Calculated mean nearest-neighbour distance and energy above the bulk for single layers

I ran 10 single layers through CP2K at the LDA level. The table gives their mean nearest-neighbour distance and energy above the bulk.

```
crystal   mean nearest-neighbour distance (Å)  energy above the bulk (J/m²)
ZnSn3O4                                  2.07                          0.34
CrGeTe3                                  2.56                          0.21
SnF4                                     1.93                          0.52
MoS2                                     2.39                          0.38
CuTe                                     2.57                          0.21
CuSbPCl                                  2.47                          0.38
Si3C5                                    1.57                          0.25
CdBiClO2                                 2.22                          0.83
LaYGeI2                                  3.02                          0.13
CaSnI2F2                                 2.66                          0.18
```

Crystals with a larger mean nearest-neighbour distance mostly have a lower energy above the bulk. It's a tendency, not a rule. Si3C5 and CdBiClO2 are a counterexample. With 2.22 Å against 1.57 Å, CdBiClO2 has the larger mean nearest-neighbour distance. But its energy above the bulk is higher: 0.83 J/m², against 0.25 J/m² for Si3C5. Of all these crystals, CdBiClO2 has the highest energy above the bulk and LaYGeI2 the lowest. The values are 0.83 J/m² and 0.13 J/m².